### Computed elastic constant C33 and mean nearest-neighbour distance for crystals of four elements

For 13 crystals of four elements, the following table gives the elastic constant C33 and mean nearest-neighbour distance as calculated with PET-MAD-S 1.6 in UPET. Keep in mind that the mean atomic mass column is taken from the formula, not from the calculations.

\begin{tabular}{lrrr}
\hline
crystal & C33 (GPa) & mean atomic mass (u) & mean nearest-neighbour distance (Å) \\
\hline
CuAuSnSb (P3m1) & 147.1 & 125 & 2.696 \\
BaMgCl2F2 (R-3m) & 8.0 & 45 & 2.613 \\
In5SbAsP3 (R3m) & 108.2 & 86 & 2.594 \\
HfTl2As2S6 (P-3) & 32.4 & 84 & 2.460 \\
Sc6GaBiC2 (P4/mmm) & 211.6 & 57 & 2.431 \\
Li6WSnS8 (P-42m) & 27.2 & 38 & 2.365 \\
Ti4AlInC2 (P-6m2) & 248.2 & 45 & 2.321 \\
YSc2InN4 (R3m) & 367.4 & 44 & 2.297 \\
ScInBiN3 (I4mm) & 102.7 & 68 & 2.275 \\
YSc3AlN5 (R3m) & 427.2 & 32 & 2.224 \\
YScAlN3 (P3m1) & 422.6 & 34 & 2.217 \\
YAl2Ga3N6 (P3m1) & 344.5 & 36 & 1.947 \\
AlGa4InN6 (P3m1) & 372.9 & 42 & 1.946 \\
\hline
\end{tabular}

The elastic constant C33 ranges from 8.0 GPa for BaMgCl2F2 up to 427.2 GPa for YSc3AlN5. The mean nearest-neighbour distance and the elastic constant C33 mostly pull in opposite directions here: a larger mean nearest-neighbour distance usually comes with a lower elastic constant C33. Not every crystal fits, though. CuAuSnSb has a larger mean nearest-neighbour distance than Li6WSnS8 (2.696 Å against 2.365 Å), yet a higher elastic constant C33 (147.1 GPa against 27.2 GPa).